**On the maximum atomic spin moment and maximum gap near the Fermi level of point defects in crystals that contain oxygen**

The table below collects the maximum atomic spin moment and maximum gap near the Fermi level of 10 point defects in crystals that contain oxygen, all of which were calculated with HSE06 in VASP. The calculations start from crystal structures that had already been relaxed with r2SCAN.

```
crystal  crystal structure                      defect  max. spin moment of an atom (μB)  max. gap near the Fermi level (eV)
MgZn3O4               P3m1  Mn-doped, cell of 32 atoms                              4.50                                 1.9
BiFeO3                 R3c  Li-doped, cell of 40 atoms                              4.12                                 1.9
NiO              rock salt   C-doped, cell of 32 atoms                              1.74                                 1.6
TiO2                P6_422                     16.7% F                              0.50                                 3.7
BeO               wurtzite                     4.17% P                              0.34                                 5.0
TaInO4                P2/c                     6.25% P                              0.33                                 1.7
SiGe3O8                 P2  In-doped, cell of 24 atoms                              0.32                                 3.2
SnSiO4              C222_1  Bi-doped, cell of 24 atoms                              0.28                                 2.1
LiNbO3                 R3c  Pd-doped, cell of 40 atoms                              0.24                                 1.8
AlCuO2            P6_3/mmc  As-doped, cell of 32 atoms                              0.23                                 1.1
```

The largest maximum gap near the Fermi level in the table is found for BeO with 4.17% P, namely 5.0 eV, and the smallest for As-doped AlCuO2, namely 1.1 eV. In this table, the maximum atomic spin moment and the maximum gap near the Fermi level do not appear to be related in any clear way.